### Calculated volume per atom and density in crystals that contain hafnium

Calculated volume per atom and density are given here for 10 crystals that contain hafnium. The method is vdW-DF-C09, and the program is SIESTA.

```
crystal     structure  volume per atom (Å³)  density (g/cm³)
HfTiC             R3m                 14.41            9.153
HfSe2       CdI2 type                 24.37            7.641
Zr4Hf4C3N5         Cm                 12.04           10.210
ZrHfN2          P-6m2                 11.72           10.549
Sr2HfTiO6      P4/mmm                 12.86            6.426
HfTiN2           Pmmn                 10.49           10.067
HfSiC2          P-4m2                 13.16            7.273
ZrHf2SnS8        P2/m                 21.76            5.236
HfMo3N4          Cmmm                 10.38           10.442
HfCl3           P-31m                 22.77            5.192
```

At 10.549 g/cm³, ZrHfN2 has the highest density in the table. At the other end stands HfCl3, with 5.192 g/cm³. The table shows a tendency. As the volume per atom grows, the density mostly falls. One exception is HfTiC. Its volume per atom of 14.41 Å³ exceeds the 12.86 Å³ of Sr2HfTiO6. Its density, 9.153 g/cm³, is nevertheless higher than the 6.426 g/cm³ of Sr2HfTiO6. Density is mean atomic mass over volume per atom. For HfTiC the volume per atom is larger than for Sr2HfTiO6. Its mean atomic mass is also larger, 79 u against 50 u. The heavier atoms make HfTiC the denser of the two. The mean density is 10.317 g/cm³ for crystals that contain nitrogen. There are 4 of them. The remaining crystals average 6.820 g/cm³.